Results for crystals that contain sulfur: minimum direct gap and volume per atom

The table lists the minimum direct gap and volume per atom of 6 crystals that contain sulfur, which I calculated with r2SCAN in VASP.

```
crystal   structure  minimum direct gap (eV)  volume per atom (Å³)
NaMgAlS3       C2/c                      2.9                  21.0
ZnAlAsS         R3m                      1.8                  21.2
Cs6S2ICl      P-6m2                      2.2                  51.7
CsInMoS4      F-43m                      1.3                  54.8
Cd3Se2S          Cm                      1.2                  27.7
MgZnS2           Cm                      3.4                  21.1
```

As a tendency, the crystals whose volume per atom is larger have a smaller minimum direct gap. One exception is Cs6S2ICl: its volume per atom is larger than that of ZnAlAsS (51.7 Å³ against 21.2 Å³), yet its minimum direct gap is larger (2.2 eV against 1.8 eV). Of all entries, MgZnS2 shows the largest minimum direct gap, at 3.4 eV, while the smallest minimum direct gap belongs to Cd3Se2S, at 1.2 eV. For NaMgAlS3 the volume per atom is 21.0 Å³ and the minimum direct gap 2.9 eV. For ZnAlAsS the volume per atom is similar at 21.2 Å³, but the minimum direct gap is clearly different at 1.8 eV.